### Crystals of space group Fddd compared by volume per atom and density

The table below lists the calculated volume per atom and density of 9 crystals of space group Fddd. All values were obtained with r2SCAN in the unnamed plane-wave code.

```
crystal,volume per atom (Å³),density (g/cm³)
K2Li2GeSe4,26.747,3.315
VSn2,20.120,7.933
LiAuS,19.058,6.854
Nb,18.358,8.404
In2Co,18.030,8.859
HfSi2,15.969,8.134
NbSi2,14.666,5.626
TaSi2,14.553,9.019
WSi2,13.355,9.947
```

Of all entries, WSi2 shows the smallest volume per atom, 13.355 Å³, and K2Li2GeSe4 the largest, 26.747 Å³. There is a general tendency for the density to be lower in crystals whose volume per atom is larger. Not every pair follows the rule. For Nb the volume per atom is 18.358 Å³ and for NbSi2 it is 14.666 Å³, yet the density of Nb (8.404 g/cm³) is higher than that of NbSi2 (5.626 g/cm³). Nb is denser than NbSi2 even though its volume per atom is larger. The reason is that its atoms are heavier on average, at 92.91 u against 49.69 u, and density is the mean atomic mass divided by the volume per atom. NbSi2 and TaSi2 have nearly the same volume per atom (14.666 Å³ and 14.553 Å³), but their density differs clearly: 5.626 g/cm³ against 9.019 g/cm³. Averaged over the 4 crystals that contain silicon, the volume per atom is 14.636 Å³. For the remaining crystals the average is 20.463 Å³.